# Computed work function and density of states near the Fermi level for films that contain nickel

Calculated values, PBE in SIESTA 5.4.2: work function and density of states near the Fermi level for 13 films that contain nickel, one row per crystal. The structures are not relaxed at this level. I took them from a PBEsol relaxation done beforehand.

```
crystal,crystal structure,film,work function (eV),DOS within 0.2 eV of the Fermi level (states/eV per atom)
Zr2Ni(101),I4/mcm,6.0 Å,2.93,1.2
CdNiHg2Pb2(11-20),R-3m,9.3 Å,3.60,0.5
In3Ni2(0001),P-3m1,21.1 Å,3.98,0.3
VNi2(100),Immm,6.2 Å,4.01,1.2
In3NiPd(11-20),P3m1,8.9 Å,4.12,0.4
CoNiPt(100),P4/nmm,6.6 Å,4.39,1.3
CoNiSi4(11-20),R-3m,3.8 Å,4.44,0.5
NiSi2(111),fluorite,12.4 Å,4.49,0.3
Fe2Co3Ni(110),Pmm2,8.1 Å,4.70,1.1
Ni2Pt(10-11),P-3m1,4.3 Å,4.78,1.7
Co2NiSi6(100),I4/mmm,7.5 Å,4.86,0.5
NiS(001),rock salt,4.7 Å,4.98,1.0
NiB(001),Cmcm,4.5 Å,5.12,0.3
```

There is no clear trend linking the work function to the density of states near the Fermi level across these rows. The work function runs from 2.93 eV for Zr2Ni(101) up to 5.12 eV for NiB(001). The work function hardly separates In3Ni2(0001) from VNi2(100) (3.98 eV against 4.01 eV), while the density of states near the Fermi level does: 0.3 states/eV per atom against 1.2 states/eV per atom.